**Calculated values: mean nearest-neighbour distance and transverse speed of sound of crystals that contain tin**

Below are 11 crystals that contain tin with their mean nearest-neighbour distance and transverse speed of sound. The values come from calculations with PET-OMAD-S, run in UPET.

```
crystal                mean nearest-neighbour distance (Å)  transverse speed of sound (km/s)
Si2SnN4 (P2_1/m)                                      1.77                              3.75
MgAl4SnN6 (Cm)                                        1.91                              4.79
Mg4SnN4 (P-43m)                                       2.09                              4.46
BeSnP2 (I-42d)                                        2.26                              3.31
Au2HgSnSe3S (Cm)                                      2.45                              1.18
ZrTiSn2S8 (C2/m)                                      2.48                              2.50
Ge3Sn (Fmm2)                                          2.51                              1.98
TiNiSn (half-Heusler)                                 2.54                              3.04
Li7Sn2 (Cmmm)                                         2.72                              2.68
CuAg4AuSn6 (R-3)                                      2.73                              1.39
LiCdSn (P6_3/mmc)                                     2.93                              1.53
```

- Of these crystals, MgAl4SnN6 has the highest transverse speed of sound, at 4.79 km/s. Au2HgSnSe3S has the lowest transverse speed of sound, at 1.18 km/s.
- A higher transverse speed of sound goes with a smaller mean nearest-neighbour distance in most cases here.
- This does not hold for Li7Sn2 and Au2HgSnSe3S. Li7Sn2 has the higher transverse speed of sound of the two, 2.68 km/s against 1.18 km/s. Its mean nearest-neighbour distance of 2.72 Å is larger than the 2.45 Å of Au2HgSnSe3S.